### Calculated values of mean nearest-neighbour distance and formation energy for crystals of space group I-4m2 that contain silicon

The following table reports calculated mean nearest-neighbour distance and formation energy for 19 crystals of space group I-4m2 that contain silicon, obtained with PET-OMat-S in UPET 0.3.1.

| crystal | mean nearest-neighbour distance (Å) | formation energy (eV/atom) |
|---|---|---|
| ZrTaCoSi2 | 2.50 | -0.48 |
| Si3GeC2 | 2.01 | 0.16 |
| NbNiSi2 | 2.52 | -0.37 |
| Si3Ge5Sn2 | 2.50 | 0.07 |
| TiNiRuSi2 | 2.42 | -0.57 |
| Si2Ge | 2.40 | 0.02 |
| Si2Ge3Sn | 2.48 | 0.07 |
| Si7Sn3 | 2.48 | 0.13 |
| Si2SnC3 | 1.96 | 0.17 |
| BaSrSi4 | 2.64 | -0.34 |
| CoNi2Pd3Si3 | 2.41 | -0.14 |
| TaSi | 2.53 | 0.14 |
| HfFePdSi2 | 2.45 | -0.61 |
| SiPb | 2.90 | 0.57 |
| Si7C3 | 2.10 | 0.72 |
| TaCoNiSi2 | 2.35 | -0.49 |
| SiSn | 2.79 | 0.39 |
| CoNi2Ru3Si3 | 2.37 | 0.04 |
| Si4GeSn | 2.43 | 0.09 |

Values of the mean nearest-neighbour distance span the interval between 1.96 Å, found for Si2SnC3, and 2.90 Å, found for SiPb. Across the crystals listed, the mean nearest-neighbour distance gives no reliable indication of the formation energy. The mean nearest-neighbour distance of TiNiRuSi2 (2.42 Å) is close to that of Si2Ge (2.40 Å), while the formation energy of TiNiRuSi2 (-0.57 eV/atom) departs clearly from that of Si2Ge (0.02 eV/atom).